This table shows the lattice parameter b, shear modulus, Debye temperature and longitudinal speed of sound of 13 crystals of space group Cmm2 that contain selenium. None of the values is measured: all were calculated in VASP 6.6.1 with PBEsol.

| crystal | b (Å) | shear modulus (GPa) | elastic Debye temperature (K) | longitudinal speed of sound (km/s) |
|---|---|---|---|---|
| ZnCd3Te2Se2 | 8.7849 | 16.45 | 183 | 3.509 |
| Zn3PbSe2S2 | 9.0639 | 14.01 | 186 | 3.452 |
| ZnIn2Se2S2 | 8.1043 | 21.54 | 238 | 3.771 |
| MgCd3Se2S2 | 8.3720 | 16.15 | 211 | 4.060 |
| Mg3CdSe2S2 | 8.2553 | 16.38 | 252 | 4.705 |
| BeCd3Se2S2 | 8.1363 | 22.34 | 246 | 4.275 |
| TaAg3Te2Se2 | 9.0377 | 11.90 | 146 | 2.512 |
| Li3TaTe2Se2 | 9.3446 | 4.54 | 112 | 1.960 |
| Zn3CdSe2S2 | 7.9611 | 26.32 | 273 | 4.539 |
| Mg2ZnCdSe2S2 | 8.1919 | 18.87 | 256 | 4.611 |
| Mg3HgSe2S2 | 8.2739 | 15.89 | 225 | 4.245 |
| MgZn3Se2S2 | 7.9099 | 26.16 | 297 | 4.878 |
| TaAu3Te2Se2 | 8.8372 | 17.86 | 156 | 2.569 |

The lattice parameter b and the Debye temperature tend to move in opposite directions: where the lattice parameter b is larger, the Debye temperature is mostly lower. Zn3PbSe2S2 and TaAu3Te2Se2 are one example that goes against this tendency. Zn3PbSe2S2 has the larger lattice parameter b (9.0639 Å against 8.8372 Å), but its Debye temperature is higher: 186 K against 156 K. Of all the crystals listed, Li3TaTe2Se2 has the largest lattice parameter b, at 9.3446 Å. The smallest lattice parameter b belongs to MgZn3Se2S2, at 7.9099 Å.